Calculations with PBE in VASP supplied the density of states at the Fermi level and Fermi velocity shown here for 7 crystals of three elements. Prior to these calculations, PBEsol was used to relax the structures. Only the formula is needed for the mean atomic mass, so it is not a result of the calculations.

| crystal | DOS at the Fermi level (states/eV per atom) | mean atomic mass (u) | mean Fermi velocity (×10⁵ m/s) |
|---|---|---|---|
| HgSnPb2 (Cm) | 0.49 | 183.4 | 10.38 |
| CaZrSi2 (Amm2) | 0.47 | 46.9 | 4.11 |
| TaAl2Ir (I-4m2) | 0.56 | 106.8 | 3.51 |
| NiPdGe2 (P4mm) | 0.30 | 77.6 | 6.58 |
| Mn2FeCo (P4/mmm) | 0.81 | 56.2 | 2.58 |
| SrZrSi2 (Amm2) | 0.51 | 58.8 | 3.98 |
| Si2GeC (R3m) | 0.23 | 35.2 | 8.20 |

Values of Fermi velocity range from 2.58 ×10⁵ m/s for Mn2FeCo up to 10.38 ×10⁵ m/s for HgSnPb2. Crystals with a higher density of states at the Fermi level mostly have a lower Fermi velocity, though there are exceptions. Consider HgSnPb2 and NiPdGe2. Although the density of states at the Fermi level of HgSnPb2 is higher (0.49 states/eV per atom against 0.30 states/eV per atom), its Fermi velocity is higher: 10.38 ×10⁵ m/s against 6.58 ×10⁵ m/s.